Below are 10 crystals that contain nickel. For each one, UPET calculations at the PET-OMat-S level give the bulk modulus, maximum zone-centre phonon frequency without LO shift and minimum optical phonon frequency shown.

```
crystal     structure  bulk modulus (GPa)  max. phonon at Γ, no LO shift (cm⁻¹)  min. optical phonon at Γ (cm⁻¹)
In2CoNiCu2      P-6m2               117.5                                222.58                              -49
NiIrGe         Pmn2_1               197.1                                258.29                               63
CoNi3Pt4         P4mm               203.1                                236.27                               84
Co3Ni2Ru         Pmmm               189.8                                247.13                               93
FeNi6Pt          Cmcm               188.9                                271.60                               96
NiSe        NiAs type               110.2                                221.49                              101
Fe2CoNi          Cmmm               153.7                                297.66                              107
TiNi9Mo2          R3m               208.5                                267.11                              111
HfMnNi2O6          R3               164.2                                655.16                              149
NiRuSi2          P4mm               195.1                                386.13                              153
```

You can see a tendency for the minimum optical phonon frequency to be higher where the maximum zone-centre phonon frequency without LO shift is higher. NiIrGe does not fit this tendency: its maximum zone-centre phonon frequency without LO shift is higher than that of NiSe (258.29 cm⁻¹ against 221.49 cm⁻¹), yet its minimum optical phonon frequency is lower, 63 cm⁻¹ against 101 cm⁻¹. In2CoNiCu2 (222.58 cm⁻¹) and NiSe (221.49 cm⁻¹) hardly differ in maximum zone-centre phonon frequency without LO shift. Their minimum optical phonon frequency values, -49 cm⁻¹ and 101 cm⁻¹, differ clearly. HfMnNi2O6 has the highest maximum zone-centre phonon frequency without LO shift in the table, 655.16 cm⁻¹, and NiSe has the lowest, 221.49 cm⁻¹. A minus sign in front of a frequency marks it as imaginary. Imaginary frequencies show that this form of the structure is not stable.